### Maximum lasting d-shell moment and maximum instantaneous d-shell moment of crystals of space group P6_3/mmc

The maximum lasting d-shell moment and maximum instantaneous d-shell moment of 11 crystals of space group P6_3/mmc, calculated at the PBEsol+DMFT level with w2dynamics, are listed in the table. The crystal structures were not relaxed in these calculations but taken from a prior relaxation with PBEsol. DMFT describes the paramagnet at 600 K.

```
crystal  max. lasting moment of a d shell (μB)  max. instantaneous moment of a d shell (μB)
PdCN2                                    0.166                                          1.1
MnAl2Si                                  0.246                                          1.8
Mn3Pt                                    0.254                                          2.1
TiAg3                                    0.878                                          1.9
NiCN2                                    1.662                                          1.8
Mn3Sn                                    2.043                                          2.7
CrCoGe                                   2.198                                          2.8
CrNiGe                                   2.342                                          2.9
MnNiGe                                   2.783                                          3.1
MnGaNi                                   3.161                                          3.4
MnPtGe                                   3.421                                          3.6
```

With 3.421 μB, the maximum lasting d-shell moment of MnPtGe is the largest in the set. The smallest maximum lasting d-shell moment, 0.166 μB, is calculated for PdCN2. Crystals with a larger maximum lasting d-shell moment tend to show a larger maximum instantaneous d-shell moment as well. One counterexample is found in NiCN2, whose maximum lasting d-shell moment is larger than that of Mn3Pt (1.662 μB against 0.254 μB) while its maximum instantaneous d-shell moment is smaller (1.8 μB against 2.1 μB). A mean maximum lasting d-shell moment of 2.686 μB is found for the 4 crystals that contain germanium, and of 1.201 μB for the others.